## Calculated distance to the site's neighbours and change in volume per atom for point defects in crystals that contain oxygen

The table lists distance to the site's neighbours and change in volume per atom for 18 point defects in crystals that contain oxygen, calculated with LAK in VASP 6.6.1.

| crystal | crystal structure | defect | mean distance to neighbours (Å) | change in volume (%) |
|---|---|---|---|---|
| NbO | Pm-3m | 16.7% Sb | 2.63 | 9.524 |
| Ta2O5 | Cmmm | 20% P | 2.45 | 16.927 |
| Li2ZrTeO6 | R3 | 12.5% Pb | 2.37 | 6.890 |
| NiO | R-3m | Bi-doped, −3% biaxial strain in the (0001) plane, cell of 28 atoms | 2.29 | 4.514 |
| Sc2O3 | R-3c | 25% Sn | 2.27 | 4.237 |
| SiSn3O8 | R-3 | Bi-doped, cell of 24 atoms | 2.26 | 3.725 |
| BaHf2PbO6 | Pmm2 | 16.7% N | 2.24 | 2.919 |
| SnO2 | P4_2/mnm | Si-doped, cell of 24 atoms | 2.23 | 6.495 |
| Ti2O3 | R-3c | 25% Zr | 2.16 | 6.089 |
| IrRuO4 | Cmmm | P-doped, −1.5% biaxial strain in the (100) plane, cell of 24 atoms | 2.14 | 3.932 |
| MgAl2O4 | R3m | F-doped, cell of 28 atoms | 2.07 | 3.282 |
| Sr3Ti2O7 | I4/mmm | 3.57% N | 2.05 | 0.419 |
| IrRu3O8 | Pmmm | Sb-doped, cell of 24 atoms | 1.99 | 1.567 |
| BaSrTi2O6 | I4mm | Sb-doped, cell of 30 atoms | 1.99 | 1.135 |
| TaNbO5 | P2/m | W-doped, cell of 28 atoms | 1.95 | -0.887 |
| IrO2 | rutile | 12.5% C | 1.94 | 1.779 |
| SrCuO2 | P4/mmm | 25% Al | 1.84 | 0.358 |
| WMoO6 | P4/n | H-doped, cell of 32 atoms | 1.72 | 1.066 |

On the whole, change in volume per atom follows distance to the site's neighbours: the larger the distance to the site's neighbours, the larger the change in volume per atom, with exceptions. One exception: the distance to the site's neighbours of Sr3Ti2O7 with 3.57% N is larger than that of IrO2 with 12.5% C, 2.05 Å against 1.94 Å, yet its change in volume per atom, 0.419 %, is smaller than 1.779 %.